Each row is one of 16 films that contain silver, and the columns give its density of states near the Fermi level and maximum atomic spin moment as calculated with PBE using VASP.

\begin{tabular}{lrrrr}
\hline
crystal & crystal structure & film & DOS within 0.2 eV of the Fermi level (states/eV per atom) & max. spin moment of an atom (μB) \\
\hline
Co2Ag(0001) & – & 7 Å, Co at the surface & 1.960 & 1.933 \\
Ni2Ag3(001) & – & 10 Å, Ni at the surface & 1.651 & 0.568 \\
Ni5Ag2(100) & C2/m & 15.3 Å & 1.378 & 0.714 \\
Co3Ag2Rh(11-20) & – & 8 Å, Rh at the surface & 1.292 & 1.987 \\
Co3Ag2Ru(11-20) & – & 8 Å, Ru at the surface & 1.251 & 1.948 \\
Fe2Ag3(001) & – & 10 Å, Fe at the surface & 1.194 & 3.070 \\
Co3Ag2Pd(11-20) & – & 8 Å, Pd at the surface & 1.189 & 1.951 \\
CoAg(11-20) & R-3m & 8.1 Å & 1.132 & 1.865 \\
Ni2AgAu(010) & C2/m & 6.9 Å & 1.131 & 0.629 \\
Ti4Ag(10-10) & – & 13 Å, Ag at the surface & 1.030 & 0.669 \\
Co2CuAg(110) & P4mm & 3.8 Å & 0.969 & 1.895 \\
CoCuAg(010) & P2\_1/m & 5.4 Å & 0.896 & 1.854 \\
TiAg2(0001) & – & 14 Å, Ti at the surface & 0.883 & 0.565 \\
AlCoAg(11-20) & P3m1 & 5.6 Å & 0.865 & 1.564 \\
Fe4Ag(111) & – & 8 Å, Ag at the surface & 0.783 & 2.621 \\
Co5Ag2(0001) & – & 14 Å, Ag at the surface & 0.766 & 1.604 \\
\hline
\end{tabular}

There is no clear tendency between maximum atomic spin moment and density of states near the Fermi level among these crystals.